**Computed Debye temperature and volume per atom for crystals with the half-Heusler structure**

We calculated the Debye temperature and volume per atom of 6 crystals with the half-Heusler structure. The method was SevenNet-0+D3(BJ), and the runs were done in SevenNet.

| crystal | elastic Debye temperature (K) | volume per atom (Å³) |
|---|---|---|
| TiNiSi | 396.1 | 13.968 |
| TiNiGe | 310.6 | 14.761 |
| TiNiSn | 259.8 | 16.878 |
| ZrPdGe | 191.9 | 18.968 |
| HfPdGe | 167.2 | 18.606 |
| TiPdGe | 155.6 | 17.001 |

- The Debye temperature and the volume per atom tend to go opposite ways. A higher Debye temperature usually comes with a smaller volume per atom. There can be exceptions.
- Compare ZrPdGe with TiPdGe. The Debye temperature is 191.9 K for ZrPdGe and 155.6 K for TiPdGe. The volume per atom is 18.968 Å³ for ZrPdGe and 17.001 Å³ for TiPdGe. So here the trend breaks, since the volume per atom of ZrPdGe is larger.
- Group the crystals. The 3 that contain palladium have a mean Debye temperature of 171.6 K. The remaining ones have a mean of 322.2 K.
- Look at TiPdGe 155.6 K, ZrPdGe 191.9 K, HfPdGe 167.2 K. Only one element changes, going down a group. The Debye temperature shows no steady direction.